## Exercise: band gap, density and mean nearest-neighbour distance of crystals that contain silver

The band gap, density and mean nearest-neighbour distance of 8 crystals that contain silver are given below. These values come from calculations with TPSSh in VASP. The calculations do not produce the mean atomic mass. That value is fixed by the composition of each crystal.

```
crystal,structure,band gap (eV),mean atomic mass (u),density (g/cm³),mean nearest-neighbour distance (Å)
AlCd2AgTe4,I-42m,1.6,108.76,5.4,2.7134
NaGa2AgTe4,I-4,1.4,97.59,4.9,2.7101
GaAgTe2,I-42d,1.0,108.20,5.8,2.6844
CaMgInAgSe4,I-4,2.1,75.37,4.2,2.6327
Mg2InAgSe4,I-42m,2.0,73.40,4.4,2.6005
AlCd2AgSe4,I-42m,1.6,84.44,5.2,2.5062
AlCd2AgS4,I-42m,2.2,60.99,4.3,2.3790
GaAgO2,R-3m,1.5,52.40,7.2,2.0254
```

The density ranges from 4.2 g/cm³ for CaMgInAgSe4 to 7.2 g/cm³ for GaAgO2. So GaAgO2 has the highest value, and CaMgInAgSe4 has the lowest. A tendency appears when we sort by the band gap. As the band gap becomes larger, the density mostly becomes lower. An exception to the trend: AlCd2AgTe4 has a larger band gap than NaGa2AgTe4 (1.6 eV against 1.4 eV), but a higher density (5.4 g/cm³ against 4.9 g/cm³).